Ran 6 crystals of space group P3m1 that contain selenium in VASP with LDA+SOC. The table lists the resulting densities of states near the Fermi level. Crystal structures: relaxed with PBE+D3(BJ) first. The values here were calculated on those. Mean atomic mass is not a calculated result. It follows from the formula.

```
crystal      DOS within 0.2 eV of the Fermi level (states/eV per atom)  mean atomic mass (u)
NbWSeS3                                                           0.46                    75
ReWSeS3                                                           0.41                    91
Pt3Se5S                                                           0.23                   112
ZrHf2Te3Se3                                                       0.27                   119
TaWTeSe3                                                          0.56                   122
ReWTeSe3                                                          0.41                   122
```

Checked mean atomic mass against density of states near the Fermi level. No clear relation in this set. For density of states near the Fermi level, TaWTeSe3 is at the top with 0.56 states/eV per atom and Pt3Se5S at the bottom with 0.23 states/eV per atom.